Calculated defect formation energy, maximum shift of a host atom and outward shift of the neighbours for germanium vacancies in crystals that contain germanium

For 20 germanium vacancies in crystals that contain germanium we calculated defect formation energy, maximum shift of a host atom and outward shift of the neighbours with PET-OMat-S, using UPET 0.3.1, and collected the results in the table.

```
crystal,crystal structure,defect,defect formation energy (eV),max. shift of a host atom (Å),mean outward shift of neighbours (Å)
MgGeCS,Pmm2,"Ge vacancy, cell of 31 atoms",4.8,0.426,0.43
Ge3N4,Fd-3m,"Ge vacancy (4-fold site), cell of 27 atoms",7.6,0.304,0.29
BaCaGe2O6,P4/mmm,"Ge vacancy, cell of 39 atoms",7.3,0.299,0.19
GeO2,I4_1/amd,"Ge vacancy, cell of 29 atoms",10.6,0.377,0.17
Si2GeN4,P2_1/m,"Ge vacancy, cell of 27 atoms",8.8,0.177,0.08
CoNi3Si3Ge,Pm,"Ge vacancy, cell of 31 atoms",1.7,0.113,-0.02
WMoSi3Ge,Amm2,"Ge vacancy, cell of 35 atoms",1.5,0.139,-0.04
LaMn2Ge2,I4/mmm,"Ge vacancy, cell of 24 atoms",2.9,0.101,-0.09
ScFeGe,P-62m,"Ge vacancy (next to 6 Fe and 3 Sc), cell of 26 atoms",2.6,0.412,-0.13
Si5Ge,P3m1,"Ge vacancy (site 2 of 2), cell of 47 atoms",3.4,0.459,-0.19
Si7Ge5,R3,"Ge vacancy (site 2 of 5), cell of 23 atoms",3.3,0.302,-0.27
Ta4GeC3,P-43m,"Ge vacancy, cell of 63 atoms",1.6,0.301,-0.30
SiGe,Pm,"Ge vacancy (site 3 of 4), cell of 31 atoms",2.9,0.430,-0.30
Si5GeSn2,Cmm2,"Ge vacancy, cell of 31 atoms",2.1,0.538,-0.31
Si8Ge3Sn,P3m1,"Ge vacancy (site 2 of 3), cell of 35 atoms",3.5,0.629,-0.33
Si2GeSnC2,P3m1,"Ge vacancy, cell of 23 atoms",0.9,0.436,-0.35
Si3Ge4Sn,R3m,"Ge vacancy (site 4 of 4), cell of 31 atoms",0.9,0.486,-0.44
Si4Ge5Sn,R3m,"Ge vacancy (site 3 of 5), cell of 29 atoms",1.0,2.169,-0.53
Ge2Sn,P3m1,"Ge vacancy (next to 4 Ge), cell of 23 atoms",1.5,2.076,-0.59
Si5Ge6Sn,P3m1,"Ge vacancy (site 4 of 6), cell of 35 atoms",2.8,2.081,-0.63
```

Crystals with a larger maximum shift of a host atom mostly have a smaller outward shift of the neighbours. The Ge vacancy in MgGeCS and the Ge vacancy in LaMn2Ge2 go against this. The maximum shift of a host atom is 0.426 Å for the Ge vacancy in MgGeCS and 0.101 Å for the Ge vacancy in LaMn2Ge2, while the outward shift of the neighbours is 0.43 Å for the Ge vacancy in MgGeCS and -0.09 Å for the Ge vacancy in LaMn2Ge2, so the Ge vacancy in MgGeCS has the larger outward shift of the neighbours despite its larger maximum shift of a host atom. The largest maximum shift of a host atom in the table belongs to the Ge vacancy in Si4Ge5Sn, at 2.169 Å. At the other end is the Ge vacancy in LaMn2Ge2, with 0.101 Å. Compare the Ge vacancy in BaCaGe2O6 and the Ge vacancy in Si7Ge5. Their maximum shifts of a host atom are nearly equal (0.299 Å against 0.302 Å), yet the outward shift of the neighbours of the Ge vacancy in BaCaGe2O6 is 0.19 Å and that of the Ge vacancy in Si7Ge5 is -0.27 Å. Of the crystals in the table, 7 contain tin. Their mean maximum shift of a host atom is 1.202 Å, and that of the others is 0.295 Å. We treat the defects as neutral, with energies for atoms exchanged with the pure elements.